This table covers 10 crystals that contain oxygen and gives elastic constant C33, elastic constant C44 and Debye temperature for each. The values come from SevenNet-0 calculations run in SevenNet 0.13.0.

| crystal | structure | C33 (GPa) | C44 (GPa) | elastic Debye temperature (K) |
|---|---|---|---|---|
| SrCaTi2O6 | P4/mmm | 312 | 91.05 | 677.3 |
| ZrHfCO | P4/mmm | 544 | 85.30 | 471.0 |
| ScGaO3 | R32 | 272 | 70.80 | 591.5 |
| Ba2Hf2SO5 | I4/mmm | 252 | 63.71 | 425.7 |
| YInO3 | R32 | 182 | 56.11 | 421.3 |
| Sc2RuBiO6 | R3 | 154 | 45.58 | 347.1 |
| Li2MgPbP2O8 | P-3 | 129 | 44.94 | 450.9 |
| CaZn5O6 | R3 | 139 | 34.22 | 368.3 |
| SrCaCo2O4 | I4/mmm | 130 | 33.61 | 399.2 |
| RbKSn2O3 | R-3m | 27 | 5.35 | 202.7 |

Crystals with a higher elastic constant C44 tend to have a higher Debye temperature. Exceptions exist. Take YInO3: its elastic constant C44, 56.11 GPa, is higher than that of Li2MgPbP2O8, 44.94 GPa. Yet its Debye temperature, 421.3 K, is lower than that of Li2MgPbP2O8, 450.9 K. Here too the tendency fails. The elastic constant C44 of Sc2RuBiO6 (45.58 GPa) is higher than that of SrCaCo2O4 (33.61 GPa), but the Debye temperature of Sc2RuBiO6 (347.1 K) is lower than that of SrCaCo2O4 (399.2 K). At the top for Debye temperature stands SrCaTi2O6, with 677.3 K. At the bottom stands RbKSn2O3, with 202.7 K.